## The Grüneisen parameter and effective electron mass of crystals that contain indium

The following table gives the calculated Grüneisen parameter and effective electron mass of 8 crystals that contain indium. The calculations were carried out with r2SCAN in VASP.

| crystal | Grüneisen parameter at 300 K | electron mass (mₑ) |
|---|---|---|
| Sc2InN3 (P-3m1) | 1.85 | 0.54 |
| AlInO3 (R3c) | 1.01 | 0.31 |
| In3AsP2 (Imm2) | 0.67 | 0.05 |
| InP (zinc blende) | 0.66 | 0.07 |
| InP (wurtzite) | 0.64 | 0.08 |
| AlIn4P5 (I-4m2) | 0.57 | 0.12 |
| AlIn4Sb5 (I-4m2) | 0.57 | 0.02 |
| InS (Pnnm) | 0.28 | 0.37 |

When the entries are compared, no systematic connection is found between the effective electron mass and the Grüneisen parameter.